Using the unnamed code with r2SCAN, I calculated the change in volume per atom, gap between filled and empty levels and distance to the site's neighbours of 10 point defects in crystals that contain oxygen, as listed below.

| crystal | crystal structure | defect | change in volume (%) | gap between filled and empty levels (eV) | mean distance to neighbours (Å) |
|---|---|---|---|---|---|
| TiO2 | Pbcn | Cl-doped, cell of 24 atoms | 6.206 | 0.150 | 2.363 |
| ZnAl2O4 | spinel | P-doped, cell of 28 atoms | 5.651 | 0.000 | 2.262 |
| La2O3 | P-3m1 | Cl-doped, cell of 30 atoms | 3.700 | 0.000 | 2.751 |
| ZnO | zinc blende | 6.25% Pb | 3.641 | 1.575 | 2.315 |
| LaAlO3 | R-3c | 12.5% P | 3.247 | 2.279 | 2.038 |
| Ba3Nb2O8 | R-3m | 3.12% S | 1.989 | 4.607 | 2.299 |
| LuScSi2O7 | C2 | F-doped, cell of 33 atoms | 1.666 | 0.072 | 1.676 |
| ZrSiO4 | I4_1/a | Ga-doped, cell of 60 atoms | 1.048 | 0.000 | 1.837 |
| ZnSiO3 | Imm2 | N-doped, cell of 50 atoms | 0.392 | 1.573 | 1.962 |
| La3SbO3 | C2/m | Ge-doped, cell of 28 atoms | -0.438 | 0.000 | 3.794 |

Similar distance to the site's neighbours did not mean similar gap between filled and empty levels here: ZnO with 6.25% Pb and Ba3Nb2O8 with 3.12% S had 2.315 Å and 2.299 Å, but 1.575 eV and 4.607 eV. Plotting the gap between filled and empty levels against the distance to the site's neighbours for these crystals gave no clear pattern.